### Crystals of four elements and their transverse speed of sound, formation energy and elastic constant C12

The table lists 9 crystals of four elements together with their transverse speed of sound, formation energy and elastic constant C12, as calculated with PBEsol in VASP.

| crystal | structure | transverse speed of sound (km/s) | formation energy (eV/atom) | C12 (GPa) |
|---|---|---|---|---|
| K2HgSnTe4 | I-42m | 1.3 | −0.5476 | 13.53 |
| Cs2Cd2I3Br3 | R-3m | 1.5 | −1.2333 | 17.72 |
| MgZn2Te2Se | I-4m2 | 2.0 | −0.5882 | 23.72 |
| Al4InSb4P | I-4 | 2.6 | −0.1713 | 36.86 |
| Zn2CdTeS2 | P3m1 | 2.2 | −0.5457 | 43.18 |
| ScInCu2O4 | R-3m | 2.7 | −1.8096 | 75.17 |
| Al3NiIrRu | P4mm | 3.6 | −0.7878 | 146.60 |
| TiAlRhRu | P4mm | 3.6 | −0.9035 | 176.91 |
| Hf2SiGeO8 | I-4 | 3.6 | −3.0028 | 196.32 |

Splitting the table, we find a mean transverse speed of sound of 1.8 km/s for the 3 crystals that contain tellurium and 2.9 km/s for the others. On the whole, the elastic constant C12 follows the transverse speed of sound upward, although some crystals may not fit the trend. Al4InSb4P and Zn2CdTeS2 go against this. The transverse speed of sound of Al4InSb4P is higher (2.6 km/s versus 2.2 km/s), but its elastic constant C12, 36.86 GPa, is lower than the 43.18 GPa of Zn2CdTeS2.